# Crystals that contain scandium: formation energy and band gap

Here is a table of 12 crystals that contain scandium with their formation energy and band gap, all calculated with PBEsol in CP2K 2026.2.

| crystal | structure | formation energy (eV/atom) | band gap (eV) |
|---|---|---|---|
| La3ScAl2O9 | Cmmm | -3.368 | 2.9 |
| La3YSc4O12 | Im-3m | -3.353 | 2.5 |
| YScAl2O6 | R3 | -3.333 | 4.8 |
| Ca2ScNbO6 | P4/mmm | -3.057 | 1.4 |
| Y2ScBiO6 | R3 | -2.948 | 3.2 |
| Sc6AlN7 | R-3m | -2.031 | 0.0 |
| YSc2AlN4 | P2/m | -1.742 | 0.2 |
| ScAlN2 | Cm | -1.652 | 0.4 |
| Sc2AlInN4 | P2/m | -1.285 | 1.4 |
| Sc2AlBN4 | Cm | -1.269 | 2.2 |
| Sc2Pd2Pb | P4/mbm | -0.781 | 0.0 |
| ScCo6Ge6 | P6/mmm | -0.348 | 0.0 |

A similar formation energy does not mean a similar band gap. La3YSc4O12 has -3.353 eV/atom and YScAl2O6 has -3.333 eV/atom, yet the band gaps are 2.5 eV and 4.8 eV. On the whole, the band gap goes down as the formation energy goes up: where the formation energy is higher, the band gap is usually smaller. Sc2AlBN4 and Sc6AlN7 are a case where the trend breaks. Although Sc2AlBN4 has the higher formation energy, at -1.269 eV/atom versus -2.031 eV/atom, its band gap is larger, at 2.2 eV versus 0.0 eV. Averaged over the 5 entries that contain oxygen, the band gap is 3.0 eV, compared with 0.6 eV for the remaining ones.